We calculated the density of states near the Fermi level and lattice parameter a of 8 crystals with the Heusler structure at the PBE level with VASP. The values are listed in the table below.

```
crystal  DOS within 0.2 eV of the Fermi level (states/eV per atom)  a (Å)
LiZnPd2                                                       0.18   6.05
LiAl2Ir                                                       0.39   6.04
ScGa2Ru                                                       0.44   6.31
Ni2PtSn                                                       0.62   6.12
Ti2RuRe                                                       0.74   6.20
FePt2Ir                                                       1.25   6.20
LaTiPt2                                                       1.34   6.91
TaAgRu2                                                       1.37   6.31
```

- Across the table, the lattice parameter a is largest for LaTiPt2 (6.91 Å) and smallest for LiAl2Ir (6.04 Å).
- In most cases, a crystal whose density of states near the Fermi level is higher also has a lattice parameter a that is larger.
- A comparison of Ti2RuRe and ScGa2Ru runs against this tendency. Ti2RuRe has the higher density of states near the Fermi level of the two (0.74 states/eV per atom against 0.44 states/eV per atom), while its lattice parameter a (6.20 Å) is smaller than that of ScGa2Ru (6.31 Å).